For 8 point defects in crystals that contain germanium, the table gives the density of states near the Fermi level and defect formation energy as calculated with PBEsol in CP2K 2026.2.

| crystal | crystal structure | defect | DOS within 0.4 eV of the Fermi level (states/eV per atom) | defect formation energy (eV) |
|---|---|---|---|---|
| Si2GeC | P3m1 | Ge-on-C antisite, cell of 36 atoms | 0.229 | -0.58 |
| Pt2Ge | P-62m | Pt vacancy (10-fold site), cell of 26 atoms | 0.247 | -0.26 |
| SrPd2Ge2 | I4/mmm | H interstitial, cell of 26 atoms | 0.510 | 0.29 |
| Nb3Ge | Pm-3n | Nb vacancy, cell of 31 atoms | 0.967 | 1.81 |
| TiSiGeC | P3m1 | Si vacancy, cell of 35 atoms | 0.225 | 1.92 |
| Ca2Ge2Sn | P4/mbm | Sn-on-Ca antisite, cell of 30 atoms | 0.425 | 2.00 |
| ScTaGe2Te2 | P4mm | Te vacancy (5-fold site), cell of 23 atoms | 0.351 | 2.49 |
| SrGeO3 | cubic perovskite | Ge-on-Sr antisite, cell of 40 atoms | 0.046 | 5.15 |

The highest defect formation energy in the table belongs to the Ge-on-Sr antisite in SrGeO3, the lowest defect formation energy to the Ge-on-C antisite in Si2GeC. Between density of states near the Fermi level and defect formation energy, the values in the table reveal no clear connection. The defects carry no charge, and atoms removed or added are exchanged with the pure elements.